The table holds calculated shear modulus, formation energy, effective hole mass and volume per atom for 15 crystals that contain gallium. The method was r2SCAN, and the program was VASP 6.6.1.

```
crystal,structure,shear modulus (GPa),formation energy (eV/atom),hole mass (mₑ),volume per atom (Å³)
CsGaCl3,Fm-3m,11.49,-1.635,0.742,28.98
GaAgHg2Se2S2,Fmm2,15.59,-0.396,0.570,25.43
GaInHgTe4,I-4,15.65,-0.383,0.212,34.13
AlGaAg2Te4,I-4,17.91,-0.390,0.246,30.67
AlGaInAs3,P3m1,38.76,-0.465,0.140,24.65
AlGaSbAs,I2_12_12_1,38.83,-0.373,0.221,25.84
Al2Ga2SbAs3,Cmm2,41.95,-0.435,0.169,24.35
Al3GaSbAs2P,Pm,43.43,-0.472,0.289,23.73
GaAlAs2,P3m1,45.49,-0.533,0.215,22.82
GaAlAs2,Pmn2_1,46.24,-0.541,0.196,22.83
Ga6SbAsP4,C222,50.97,-0.421,0.180,21.93
Ga4AsP3,I-42m,55.36,-0.502,0.203,20.81
Ga2BAsP2,I-4m2,67.39,-0.244,0.216,17.88
ScAlGa2O6,R3,103.44,-2.822,2.056,9.92
Al3GaOs2,C2,123.87,-0.547,0.186,13.87
```

The shear modulus ranges from 11.49 GPa for CsGaCl3 to 123.87 GPa for Al3GaOs2. There is a trend. A larger volume per atom tends to go with a lower shear modulus. Compare GaInHgTe4 and CsGaCl3. The volume per atom is larger for GaInHgTe4, 34.13 Å³ against 28.98 Å³. Still, the shear modulus of GaInHgTe4 is higher, 15.65 GPa against 11.49 GPa. A calculation like this does not show that a crystal can be made. Some of these crystals exist only on paper.